All values below come from SevenNet-l3i5 calculations in SevenNet and give the substitution energy and distance to the site's neighbours of 16 point defects in crystals that contain aluminium.

| crystal | crystal structure | defect | substitution energy (eV) | mean distance to neighbours (Å) |
|---|---|---|---|---|
| Al2AsP | P-4m2 | O-doped, cell of 32 atoms | -1.28 | 1.9872 |
| AlTlF4 | I4/mcm | Zn-doped, cell of 24 atoms | 6.17 | 2.0207 |
| Al3InN4 | P-43m | Zn-doped, cell of 32 atoms | 0.44 | 2.0566 |
| AlGaO3 | Cm | Cd-doped, cell of 30 atoms | 4.55 | 2.1018 |
| InAlN2 | Cm | O-doped, +1% biaxial strain in the (10-10) plane, cell of 32 atoms | -2.21 | 2.1547 |
| Al2GaN3 | P3m1 | Cd-doped, cell of 48 atoms | 5.49 | 2.1714 |
| AlAgO2 | P6_3/mmc | Cl-doped, cell of 32 atoms | 2.96 | 2.3393 |
| Al3AsP2 | P3m1 | Ti-doped, cell of 24 atoms | -0.01 | 2.4235 |
| Al4Ga2As5P | P3m1 | Si-doped, cell of 36 atoms | 1.80 | 2.4705 |
| Al4As3P | R3m | Se-doped, cell of 32 atoms | -0.13 | 2.5734 |
| AlNi | R-3m | Li-doped, cell of 32 atoms | 0.76 | 2.6406 |
| Al2PtRu | Heusler | Au-doped, cell of 32 atoms | 1.59 | 2.6718 |
| AlGa3Sb4 | Pmm2 | Sn-doped, cell of 32 atoms | 0.38 | 2.6991 |
| NbAlRu2 | Heusler | Hg-doped, cell of 32 atoms | 2.98 | 2.7926 |
| Al13Os4 | C2/m | Cd-doped, cell of 34 atoms | 1.26 | 2.8429 |
| V2AlC | P6_3/mmc | Pb-doped, cell of 32 atoms | 1.56 | 2.8869 |

At the top in distance to the site's neighbours stands Pb-doped V2AlC with 2.8869 Å, at the bottom O-doped Al2AsP with 1.9872 Å. The table shows no consistent connection between substitution energy and distance to the site's neighbours. Splitting the table gives a mean distance to the site's neighbours of 2.1276 Å for the 3 crystals that contain nitrogen and 2.4962 Å for the rest.